### Computed work function, density of states near the Fermi level and mean nearest-neighbour distance for films that contain nitrogen

Here are work function, density of states near the Fermi level and mean nearest-neighbour distance of 12 films that contain nitrogen. Every number comes from a PBEsol calculation in Quantum ESPRESSO 7.5.

```
crystal             crystal structure                    film  work function (eV)  DOS within 0.2 eV of the Fermi level (states/eV per atom)  mean nearest-neighbour distance (Å)
Ti4Al2CN(10-10)                 P-3m1                   7.8 Å                3.94                                                        0.7                                2.210
Nb2CN(11-20)                    P-6m2                   6.0 Å                4.02                                                        0.6                                2.103
TaNbCN(11-20)                     R3m                   4.7 Å                4.19                                                        0.6                                2.129
Ta3Mo3As2N4(10-10)                  –  7 Å, As at the surface                4.89                                                        0.6                                2.210
Zr2HfNbN4(11-20)                P-6m2                   6.2 Å                3.91                                                        0.5                                2.108
ZrTiN2(11-20)                    R-3m                   6.2 Å                2.98                                                        0.5                                2.038
TaMoCN(11-20)                    P3m1                   5.8 Å                3.92                                                        0.4                                2.060
TaWN2(100)                     Pmn2_1                   7.6 Å                3.85                                                        0.4                                1.973
Sr2N(11-20)                      R-3m                   9.5 Å                2.28                                                        0.4                                2.406
Zr2NbCN2(010)                    Imm2                   9.1 Å                2.79                                                        0.4                                2.170
ZrHfCN(11-20)                     R3m                   9.7 Å                3.28                                                        0.4                                2.194
Zr2HfN3(001)                   I4/mmm                   6.8 Å                2.14                                                        0.3                                2.207
```

Work function ranges from 2.14 eV for Zr2HfN3(001) to 4.89 eV for Ta3Mo3As2N4(10-10). Crystals with a larger work function tend to have a higher density of states near the Fermi level as well, though not without exceptions. TaMoCN(11-20) and ZrTiN2(11-20) do not fit the tendency. The work function of TaMoCN(11-20) is larger (3.92 eV against 2.98 eV), while its density of states near the Fermi level is lower (0.4 states/eV per atom against 0.5 states/eV per atom). A further exception is TaNbCN(11-20) against Ti4Al2CN(10-10). TaNbCN(11-20) has 4.19 eV for work function and Ti4Al2CN(10-10) has 3.94 eV, so TaNbCN(11-20) has the larger work function, while the density of states near the Fermi level of TaNbCN(11-20) (0.6 states/eV per atom) is lower than that of Ti4Al2CN(10-10) (0.7 states/eV per atom). With work function at 3.94 eV and 3.91 eV, Ti4Al2CN(10-10) and Zr2HfNbN4(11-20) are almost equal there, yet their density of states near the Fermi level differs: 0.7 states/eV per atom against 0.5 states/eV per atom. Mean work function: 4.21 eV for the 4 crystals that contain tantalum, 3.17 eV for the remaining ones.